Mean nearest-neighbour distance and net spin moment per atom in crystals that contain vanadium

The table lists the calculated mean nearest-neighbour distance and net spin moment per atom of 18 crystals that contain vanadium, obtained with PBEsol in VASP.

```
crystal,structure,mean nearest-neighbour distance (Å),net moment per atom (μB)
TaV2Mn3Sn2,Amm2,2.57,0.59
Ba2TiVS6,P-3m1,2.56,0.02
VMnSb2Br2,Pm,2.51,0.69
Ba2VSiS6,P-3m1,2.51,0.10
V2MnFe,P4/mmm,2.45,0.13
TaVSe5,Pmc2_1,2.40,0.11
VBeFe2,Heusler,2.35,0.20
TaVSe5,I4mm,2.33,0.02
HfV3N4,Cmmm,2.07,0.09
VInO3,R3c,2.01,0.39
TiNb2VO8,Pmmm,1.98,0.16
Ti3VO6,R3,1.98,0.10
TiTa2VO8,P2/m,1.97,0.21
HfVO4,P2_12_12,1.93,0.17
NbV3O8,P2/m,1.91,0.33
Li4VO4,I-4,1.82,0.11
MgV2ZnO6,Amm2,1.82,0.20
VHO2,Cmcm,1.60,0.50
```

Crystals that contain manganese, 3 in number, average a net spin moment per atom of 0.47 μB, the others 0.18 μB. Here net spin moment per atom gives no clear indication of mean nearest-neighbour distance.